We calculated the band gap, lattice parameter a and lattice parameter b of 7 crystals of space group C2/m that contain nitrogen. The method was LAK, and the program was VASP. The calculations do not give the mean atomic mass. We obtain it from the formula.

\begin{tabular}{lrrrr}
\hline
crystal & band gap (eV) & mean atomic mass (u) & a (Å) & b (Å) \\
\hline
YSc2N3 & 0.65 & 37 & 17.192 & 3.307 \\
Hf2TiN3 & 0.00 & 74 & 13.818 & 3.171 \\
Sc2AlN3 & 1.07 & 26 & 16.095 & 3.105 \\
WMo2N3 & 0.00 & 70 & 12.563 & 2.871 \\
Zr5CN4 & 0.00 & 52 & 10.911 & 3.289 \\
Sc2GaN3 & 1.46 & 34 & 16.239 & 3.147 \\
Sc2InN3 & 1.75 & 41 & 16.834 & 3.259 \\
\hline
\end{tabular}

As a rule, the band gap is larger where the lattice parameter a is larger. The rule does not always hold. Sc2GaN3 and YSc2N3 are a counterexample. With 17.192 Å against 16.239 Å, YSc2N3 has the larger lattice parameter a. But its band gap is smaller: 0.65 eV, against 1.46 eV for Sc2GaN3. YSc2N3 has the largest lattice parameter a in the table, 17.192 Å. Zr5CN4 has the smallest, 10.911 Å.